# Table of volume per atom, density, minimum direct gap and effective hole mass for crystals that contain niobium

I ran PBEsol calculations in CP2K for 6 crystals that contain niobium, and the table gives the volume per atom, density, minimum direct gap and effective hole mass that came out of them.

| crystal | volume per atom (Å³) | density (g/cm³) | minimum direct gap (eV) | hole mass (mₑ) |
|---|---|---|---|---|
| NbFeP (half-Heusler) | 14.0 | 7.082 | 1.2 | 0.9 |
| Na2TaNbO6 (C2) | 13.6 | 5.064 | 3.9 | 2.4 |
| ScNbPb2O6 (P4/mmm) | 13.5 | 8.002 | 1.3 | 0.4 |
| NbInO4 (Cmmm) | 12.5 | 6.000 | 1.9 | 1.9 |
| Lu2TaNbO8 (P2) | 11.7 | 8.910 | 3.6 | 1.7 |
| LuNbO4 (P-4m2) | 11.1 | 8.292 | 1.9 | 1.4 |

Of all the crystals here, Na2TaNbO6 has the largest effective hole mass (2.4 mₑ), while ScNbPb2O6 has the smallest (0.4 mₑ). On the whole, the minimum direct gap is larger where the effective hole mass is larger, though not in every case. The tendency does not hold for NbFeP and ScNbPb2O6. The effective hole mass of NbFeP is 0.9 mₑ and that of ScNbPb2O6 is 0.4 mₑ, but the minimum direct gap of NbFeP, 1.2 eV, is smaller than the 1.3 eV of ScNbPb2O6.